Values of change in volume per atom and substitution energy are given for 7 bismuth-doped crystals that contain phosphorus. All were obtained from PET-OMat-S calculations performed with UPET.

```
crystal	crystal structure	defect	change in volume (%)	substitution energy (eV)
SnP	rock salt	Bi-doped, cell of 32 atoms	1.1	0.340
In3SbP2	P3m1	Bi-doped, cell of 24 atoms	0.8	0.430
B5Sb2AsP2	R3m	Bi-doped, cell of 30 atoms	1.0	1.311
AlGa5As3P3	Pm	Bi-doped, cell of 24 atoms	3.2	1.532
InP	zinc blende	Bi-doped, cell of 32 atoms	1.8	1.555
CdSiP2	I-42d	Bi-doped, cell of 40 atoms	1.4	1.884
Li5TiP3	C2/c	Bi-doped, cell of 36 atoms	4.3	3.221
```

Of the crystals listed, Bi-doped Li5TiP3 has the highest substitution energy (3.221 eV) and Bi-doped SnP the lowest (0.340 eV). The table shows a tendency for the substitution energy to rise with the change in volume per atom. Bi-doped AlGa5As3P3 and Bi-doped CdSiP2 are one exception. Bi-doped AlGa5As3P3 has the larger change in volume per atom of the two, 3.2 % compared with 1.4 %, while its substitution energy, 1.532 eV, is lower than that of Bi-doped CdSiP2, 1.884 eV. Energies are for neutral defects. Atoms removed from or added to the crystal are taken from or returned to the pure elements.